### Crystals that contain lanthanum: calculated formation energy, mean nearest-neighbour distance and density

Calculations with PBE in the unnamed code supplied the formation energy, mean nearest-neighbour distance and density shown here for 11 crystals that contain lanthanum. Values of mean atomic mass follow from the formula alone.

\begin{tabular}{lrrrr}
\hline
crystal & formation energy (eV/atom) & mean nearest-neighbour distance (Å) & mean atomic mass (u) & density (g/cm³) \\
\hline
LaSc3N4 (Pm-3m) & -1.4497 & 2.3851 & 41 & 5.045 \\
LaYTi2O6 (P4/mmm) & -3.0601 & 2.1187 & 42 & 5.788 \\
La2LuAl3O9 (P-3m1) & -3.1863 & 2.0356 & 45 & 6.978 \\
LaY3O6 (Pm) & -3.4632 & 2.2797 & 50 & 5.739 \\
LaNiSnH2 (P6\_3/mmc) & -0.5758 & 1.9988 & 64 & 7.080 \\
CaLaBi2O6 (Fm-3m) & -1.5853 & 2.3836 & 69 & 6.743 \\
LaGd3O6 (P3m1) & -3.3955 & 2.3525 & 71 & 7.821 \\
La4S3N2 (Pnnm) & -1.9321 & 2.5761 & 76 & 5.213 \\
LaNi2SiSn (I4mm) & -0.6319 & 2.5377 & 81 & 7.141 \\
Cs3La3Si2Cl4 (Cc) & -1.2403 & 3.0718 & 84 & 3.577 \\
LaPdBiSb (P4/nmm) & -0.8436 & 3.0169 & 144 & 8.837 \\
\hline
\end{tabular}

In general, a larger mean nearest-neighbour distance goes with a higher mean atomic mass in this table. LaSc3N4 and LaNiSnH2 run against this tendency: LaSc3N4 has the larger mean nearest-neighbour distance of the two (2.3851 Å against 1.9988 Å), yet its mean atomic mass is lower (41 u against 64 u). Among all entries, Cs3La3Si2Cl4 shows the largest mean nearest-neighbour distance (3.0718 Å) and LaNiSnH2 the smallest (1.9988 Å). With PBE, volumes tend to come out slightly too large and densities slightly too low.